This section turns to 12 crystals that contain oxygen, whose density, formation energy and volume per atom were computed with SevenNet-l3i5 as implemented in SevenNet 0.13.0 and are listed in the table that follows. The mean atomic mass listed in the table is not a result of the calculations but follows directly from the chemical formula.

| crystal | structure | density (g/cm³) | mean atomic mass (u) | formation energy (eV/atom) | volume per atom (Å³) |
|---|---|---|---|---|---|
| CaHf2PbO6 | P4mm | 8.1 | 70.0 | -2.930 | 14.302 |
| SrCaTa2O6 | Imm2 | 7.5 | 58.6 | -2.840 | 12.982 |
| TaGaSn2O6 | P4/mmm | 7.6 | 58.4 | -1.826 | 12.821 |
| Hf2GeO6 | Immm | 9.3 | 58.4 | -2.620 | 10.454 |
| AlBiO3 | P6_3/mmc | 7.2 | 56.8 | -1.941 | 13.134 |
| Ce3ZrO8 | Pm-3m | 6.8 | 53.3 | -3.394 | 13.021 |
| Sr2TiSnO6 | P4/mbm | 5.6 | 43.8 | -2.680 | 12.968 |
| BaSr3Nb2Al2O12 | I4mm | 5.4 | 41.6 | -2.876 | 12.723 |
| ZrGeO4 | Pmn2_1 | 5.5 | 38.0 | -2.392 | 11.522 |
| Zn6AlGa3O12 | Pm | 5.4 | 37.3 | -1.704 | 11.418 |
| ZrSiGe2O6 | P4/mmm | 4.9 | 36.1 | -1.774 | 12.116 |
| Li6SbAsO8 | P2 | 4.1 | 22.9 | -1.827 | 9.297 |

The largest volume per atom in the table is found for CaHf2PbO6, namely 14.302 Å³, and the smallest for Li6SbAsO8, namely 9.297 Å³. In most cases, a crystal whose mean atomic mass is higher than that of another also has the larger volume per atom of the two, though some pairs depart from this pattern. Hf2GeO6 runs against this tendency: its mean atomic mass of 58.4 u is higher than that of BaSr3Nb2Al2O12 (41.6 u), yet its volume per atom, 10.454 Å³, is smaller than the 12.723 Å³ found for BaSr3Nb2Al2O12. The comparison of TaGaSn2O6 with Ce3ZrO8 gives a further exception. Here the higher mean atomic mass belongs to TaGaSn2O6 (58.4 u, against 53.3 u for Ce3ZrO8), while the volume per atom of TaGaSn2O6, at 12.821 Å³, is smaller than the 13.021 Å³ found for Ce3ZrO8.